**Crystals that contain iron: density of states near the Fermi level, degree of spin polarisation near the Fermi level and net spin moment per atom**

Calculations with PBE in FLEUR MaX-R8.1 provided the density of states near the Fermi level, degree of spin polarisation near the Fermi level and net spin moment per atom for the 12 crystals that contain iron in the following table. With PBEsol, the crystal structures had been relaxed prior to the calculations reported here. Mean atomic masses were obtained from the formulas, not from the calculations.

```
crystal      structure  mean atomic mass (u)  DOS within 0.2 eV of the Fermi level (states/eV per atom)  degree of spin polarisation (%)  net moment per atom (μB)
Fe3Ge       Cu3Au type                 60.04                                                      0.706                             61.2                       1.6
VFeB8             P2/m                 19.33                                                      0.256                             29.2                       0.0
FeCo2Pt           Pmmm                 92.20                                                      0.973                             53.7                       1.6
Fe2CoNi         I4/mmm                 57.33                                                      1.057                             37.9                       1.8
GaFe3C           Pm-3m                 49.85                                                      0.821                             57.0                       0.6
Fe2CoPtB2           Cm                 64.55                                                      0.831                             45.6                       0.9
FeCo3Ni3Pt        P4mm                 75.48                                                      0.986                             60.8                       1.3
Mn2Fe5Pt          Amm2                 73.02                                                      1.211                             15.0                       1.9
Fe5Co2Ni3         P2/m                 57.32                                                      0.950                             39.9                       1.7
YHfFe4           F-43m                 81.80                                                      0.688                             13.6                       1.0
Fe2CoNi2          R-3m                 57.60                                                      1.183                             50.8                       1.5
FeCoB             Ima2                 41.86                                                      0.704                             21.4                       1.0
```

Of all entries, Mn2Fe5Pt has the largest net spin moment per atom (1.9 μB) and VFeB8 the smallest (0.0 μB). Where the net spin moment per atom is larger, the density of states near the Fermi level is in most cases higher too. Compared with Fe2CoNi2, Fe5Co2Ni3 has the larger net spin moment per atom (1.7 μB against 1.5 μB), but its density of states near the Fermi level, 0.950 states/eV per atom, is lower than the 1.183 states/eV per atom of Fe2CoNi2. An exception of the same kind is Fe3Ge compared with FeCo3Ni3Pt. Here Fe3Ge has the larger net spin moment per atom (1.6 μB against 1.3 μB for FeCo3Ni3Pt), and its density of states near the Fermi level is nevertheless lower (0.706 states/eV per atom against 0.986 states/eV per atom). Taking only the 3 crystals that contain boron, the mean net spin moment per atom comes to 0.6 μB. The remaining crystals give 1.4 μB.